Here are 8 crystals that contain indium with their volume per atom, band gap and effective electron mass. Every value was computed with LDA, and the runs were done in SIESTA 5.4.2. Measured band gaps are usually larger than those calculated with LDA.

| crystal | structure | volume per atom (Å³) | band gap (eV) | electron mass (mₑ) |
|---|---|---|---|---|
| ZnInPTe | R3m | 26.35 | 0.52 | 0.06 |
| Ga2In3P5 | I-4m2 | 22.95 | 0.97 | 0.08 |
| Al3InSbAs3 | Cm | 25.29 | 0.72 | 0.09 |
| Ga5InN6 | Cm | 11.80 | 1.45 | 0.16 |
| YSc2InN4 | I-4m2 | 12.14 | 0.59 | 0.26 |
| Al3InCd2O8 | R-3m | 11.02 | 1.97 | 0.27 |
| YScIn2N4 | R3m | 12.44 | 1.00 | 0.35 |
| YSc2InO6 | Cm | 12.65 | 3.23 | 0.56 |

YSc2InO6 stands out with the largest band gap in the table (3.23 eV), and ZnInPTe has the smallest band gap (0.52 eV). There is a general tendency for a larger band gap to come with a larger effective electron mass, with some exceptions. An exception to this trend shows up with YSc2InN4 and Ga2In3P5. Although YSc2InN4 has the larger effective electron mass of the two (0.26 mₑ against 0.08 mₑ), its band gap is smaller, at 0.59 eV against 0.97 eV.